Calculations with r2SCAN in the unnamed code gave the volume per atom and density of states near the Fermi level listed here for 13 crystals of space group Cmmm.

| crystal | volume per atom (Å³) | DOS within 0.2 eV of the Fermi level (states/eV per atom) |
|---|---|---|
| AlMoO4 | 9.8 | 0.2 |
| ZrHfTi2N4 | 10.8 | 0.4 |
| Ta3NbC4 | 11.1 | 0.3 |
| HfWO4 | 11.9 | 0.7 |
| V5Si | 13.0 | 0.8 |
| V5Ru | 13.2 | 1.0 |
| Al3Ir5 | 13.9 | 0.6 |
| TaWSi2Ge2 | 14.7 | 0.2 |
| NbWSi2Ge2 | 14.8 | 0.3 |
| W2SiGe | 14.9 | 0.6 |
| AlW7 | 15.8 | 0.4 |
| ZrNb | 20.2 | 1.7 |
| Ge3Sn | 21.5 | 0.4 |

In this set, the volume per atom did not follow the density of states near the Fermi level in any recognisable pattern.